We calculated the band gaps for 16 crystals of space group P6_3/mmc, using PBE0 in VASP 6.6.1, and collected the results in the table that follows. The crystal structures were relaxed beforehand with PBEsol, and these calculations start from those structures. The mean atomic mass isn't a result of the calculations. It follows directly from the formula.

```
crystal	mean atomic mass (u)	band gap (eV)
CaAuAs	103.99	0.493
Na3Bi	69.49	0.853
Na3As	35.97	1.405
Li3Sb	35.65	1.637
Na3Sb	47.68	1.725
Na3P	24.99	1.785
Li3As	23.94	1.884
ScN	29.48	2.151
PbTe	167.40	2.201
GaCuO2	41.32	3.163
ScBiO3	60.39	3.478
NaAlO2	20.49	3.925
AlInO3	37.96	4.750
LaScO3	46.37	5.657
MgTlCl3	67.01	6.281
CsMgCl3	52.71	7.549
```

Of all the crystals here, the band gap is largest for CsMgCl3 (7.549 eV) and smallest for CaAuAs (0.493 eV). In this table the mean atomic mass and the band gap don't show any clear relation to each other.